PBE0@PBE calculations in GPAW supply the electron affinity, band gap and ionisation energy for the 11 films with (100) faces of this table. Structural relaxation preceded these calculations and used r2SCAN.

| crystal | crystal structure | film | electron affinity (eV) | band gap (eV) | ionisation energy (eV) |
|---|---|---|---|---|---|
| HfO2(100) | C2/m | 18.9 Å | 1.36 | 5.93 | 7.3 |
| CsCSN(100) | Pnma | 4.0 Å | 1.06 | 5.90 | 7.0 |
| K2HBrO(100) | P2_1/m | 6.3 Å | 0.65 | 5.54 | 6.2 |
| Zn5SeS4(100) | Imm2 | 5.7 Å | 3.02 | 4.10 | 7.1 |
| InHO2(100) | Pmn2_1 | 10.0 Å | 4.15 | 4.00 | 8.2 |
| Ga3As2P(100) | I-4m2 | 4.0 Å | 2.97 | 3.08 | 6.0 |
| Pb2SeS(100) | Pmn2_1 | 4.3 Å | 2.68 | 2.94 | 5.6 |
| SiGe(100) | Ama2 | 5.9 Å, H-capped | 2.65 | 2.76 | 5.4 |
| Si5Ge(100) | Imm2 | 7.8 Å, H-capped | 2.86 | 2.55 | 5.4 |
| PbSbS2Br(100) | C2/m | 13.7 Å | 3.81 | 2.39 | 6.2 |
| GaB2As3(100) | Imm2 | 5.4 Å | 4.79 | 1.22 | 6.0 |

As a rule, the band gap is larger where the ionisation energy is higher, with some exceptions. InHO2(100) has a higher ionisation energy than CsCSN(100) (8.2 eV against 7.0 eV). Its band gap, at 4.00 eV, is nevertheless smaller than the 5.90 eV of CsCSN(100). For the 3 crystals that contain oxygen, the mean ionisation energy comes to 7.2 eV. For the others it comes to 6.1 eV.